For 12 crystals of space group P-1, the table gives the density, lattice parameter b, minimum direct gap and volume per atom that PBE+D3(BJ) calculations in GPAW yield.

| crystal | density (g/cm³) | b (Å) | minimum direct gap (eV) | volume per atom (Å³) |
|---|---|---|---|---|
| AsPF10 | 3.049 | 5.38 | 4.087 | 13.429 |
| SbPF10 | 3.363 | 5.43 | 4.181 | 14.104 |
| ZrHfCl8 | 3.370 | 7.37 | 3.595 | 27.261 |
| As2S3 | 3.481 | 8.49 | 1.770 | 23.475 |
| BiPF10 | 3.997 | 5.32 | 1.978 | 14.885 |
| MnS2 | 4.217 | 6.07 | 0.325 | 15.629 |
| Sn3Se2S4 | 5.043 | 6.44 | 1.127 | 23.501 |
| NbSe2Br2 | 5.383 | 6.70 | 0.901 | 25.337 |
| LiAgAu2Br8 | 5.932 | 6.70 | 0.503 | 26.779 |
| MnReS4 | 6.075 | 6.22 | 0.705 | 16.828 |
| MoTe4Br | 6.585 | 7.68 | 0.724 | 28.844 |
| ReSeS | 8.700 | 6.56 | 1.206 | 18.910 |

The minimum direct gap ranges from 0.325 eV for MnS2 to 4.181 eV for SbPF10. The density and the minimum direct gap tend to move in opposite directions: a higher density usually comes with a smaller minimum direct gap. Compare ReSeS with MnS2: the density is 8.700 g/cm³ for ReSeS and 4.217 g/cm³ for MnS2, while the minimum direct gap is 1.206 eV and 0.325 eV. So the crystal with the higher density here has the larger minimum direct gap.